### Computed density of states near the Fermi level, maximum atomic spin moment and degree of spin polarisation near the Fermi level for crystals of space group P-3m1

Calculations with r2SCAN+rVV10 in VASP gave the density of states near the Fermi level, maximum atomic spin moment and degree of spin polarisation near the Fermi level of 8 crystals of space group P-3m1, which are listed in the table. The calculations used structures relaxed beforehand with rev-vdW-DF2. Unlike the other columns, the mean atomic mass came from the formula rather than from the calculations.

| crystal | DOS within 0.2 eV of the Fermi level (states/eV per atom) | mean atomic mass (u) | max. spin moment of an atom (μB) | degree of spin polarisation (%) |
|---|---|---|---|---|
| CrTe2 | 0.42 | 102.4 | 3.1 | 32.0 |
| CrPtSe4 | 0.31 | 93.8 | 3.0 | 37.1 |
| VPt2Se6 | 0.39 | 101.7 | 1.7 | 65.0 |
| Zr2VSe6 | 0.28 | 78.6 | 1.5 | 69.6 |
| VPtSe4 | 0.43 | 93.7 | 1.6 | 73.8 |
| FeCl2 | 0.70 | 42.2 | 3.6 | 100.0 |
| FeBr2 | 0.81 | 71.9 | 3.6 | 100.0 |
| FeI2 | 0.89 | 103.2 | 3.5 | 100.0 |

For the 3 entries that contain vanadium, the mean maximum atomic spin moment came to 1.6 μB. For the others it came to 3.4 μB. The maximum atomic spin moment mostly rose with the density of states near the Fermi level across the table. An exception appeared between VPtSe4 and CrPtSe4. The density of states near the Fermi level was 0.43 states/eV per atom for VPtSe4 and 0.31 states/eV per atom for CrPtSe4, but the maximum atomic spin moment was 1.6 μB and 3.0 μB, so the maximum atomic spin moment of VPtSe4 was smaller.